# Table of maximum atomic spin moment and maximum gap near the Fermi level: point defects in crystals that contain silicon

Below are the maximum atomic spin moment and maximum gap near the Fermi level of 7 point defects in crystals that contain silicon, all calculated in VASP at the PBEsol level. Structures: relaxed with PBE before these calculations.

```
crystal,crystal structure,defect,max. spin moment of an atom (μB),max. gap near the Fermi level (eV)
SiGeO4,C222_1,"Si vacancy, cell of 23 atoms",0.80,2.2
SiGe3O8,P2/m,3.12% N,0.53,1.1
Si3GeO8,Cmmm,12.5% N,0.55,2.0
Si2N2O,Cmc2_1,"S-doped, cell of 30 atoms",0.24,2.7
SiO2,P1,"Al-doped, cell of 48 atoms",0.28,5.4
ZrSiO4,I4_1/a,"Zr vacancy, cell of 23 atoms",0.47,3.6
TiSiO4,C2,4.17% F,0.16,3.8
```

- The maximum atomic spin moment mostly falls as the maximum gap near the Fermi level rises: a larger maximum gap near the Fermi level tends to come with a smaller maximum atomic spin moment.
- Compare the Si vacancy in SiGeO4 and SiGe3O8 with 3.12% N: the maximum gap near the Fermi level is 2.2 eV against 1.1 eV, so larger for the Si vacancy in SiGeO4, but the maximum atomic spin moment of the Si vacancy in SiGeO4, 0.80 μB, is larger than the 0.53 μB of SiGe3O8 with 3.12% N.
- The maximum gap near the Fermi level ranges from 1.1 eV for SiGe3O8 with 3.12% N to 5.4 eV for Al-doped SiO2.
- Averaged over the 3 crystals that contain germanium, the maximum gap near the Fermi level is 1.8 eV, against 3.9 eV for the remainder.